**Table of change in volume per atom and substitution energy for point defects in crystals that contain nitrogen**

The table lists change in volume per atom and substitution energy for 7 point defects in crystals that contain nitrogen. I calculated every value with MACE-MPA-0, running MACE.

| crystal | crystal structure | defect | change in volume (%) | substitution energy (eV) |
|---|---|---|---|---|
| Al2GaIn2N5 | R3m | Mg-doped, cell of 30 atoms | −1.491 | −1.046 |
| YSc2N3 | Immm | Zr-doped, cell of 30 atoms | −1.759 | −0.856 |
| HfWN2 | P-6m2 | V-doped, cell of 36 atoms | −1.535 | 0.016 |
| Ta2NbN3 | P3 | W-doped, cell of 36 atoms | −0.086 | 0.965 |
| TiN | rock salt | Nb-doped, cell of 32 atoms | 0.879 | 1.563 |
| MgSiN2 | Pna2_1 | S-doped, cell of 32 atoms | 4.446 | 1.957 |
| MoN | P6_3/mmc | Ge-doped, cell of 32 atoms | 1.342 | 3.363 |

In terms of change in volume per atom, the range runs from −1.759 % for Zr-doped YSc2N3 up to 4.446 % for S-doped MgSiN2. There is a tendency for a larger change in volume per atom to come with a higher substitution energy. Against this, Mg-doped Al2GaIn2N5 has a larger change in volume per atom than Zr-doped YSc2N3 (−1.491 % against −1.759 %), while its substitution energy is lower: −1.046 eV against −0.856 eV.

The defects are neutral, and their energies are for atoms exchanged with the pure elements.